Calculations with PW91 in SIESTA 5.4.2 provided the densities of states near the Fermi level of 13 crystals of three elements, which are summarized in the table below. These calculations start from structures that had previously been relaxed with PBE. Note on the table: the mean atomic mass follows from the formula and is not an output of the calculations.

```
crystal    structure  DOS within 0.2 eV of the Fermi level (states/eV per atom)  mean atomic mass (u)
Ni2Pd2Pt3        R3m                                                      1.662                130.78
TiNbO4         I-4m2                                                      0.572                 34.13
LaInAu         P-62m                                                      0.512                150.23
TiMnCo2      Heusler                                                      0.466                 55.17
Ti4NbN5         Immm                                                      0.452                 35.44
Pd2GeBi           Cm                                                      0.353                123.61
ScTiN2          Pmmn                                                      0.303                 30.21
ZrTiSi2       Pmn2_1                                                      0.299                 48.82
ZrHfSi2       P2_1/m                                                      0.243                 81.47
TaWSi4          C2/m                                                      0.240                 79.52
Hf3As2S3       P-62m                                                      0.158                 97.69
ScTaC2      P6_3/mmc                                                      0.153                 62.48
BaCuP       P6_3/mmc                                                      0.149                 77.28
```

The highest density of states near the Fermi level in the table belongs to Ni2Pd2Pt3, at 1.662 states/eV per atom, and the lowest to BaCuP, at 0.149 states/eV per atom. No clear connection between the mean atomic mass and the density of states near the Fermi level can be seen in these data.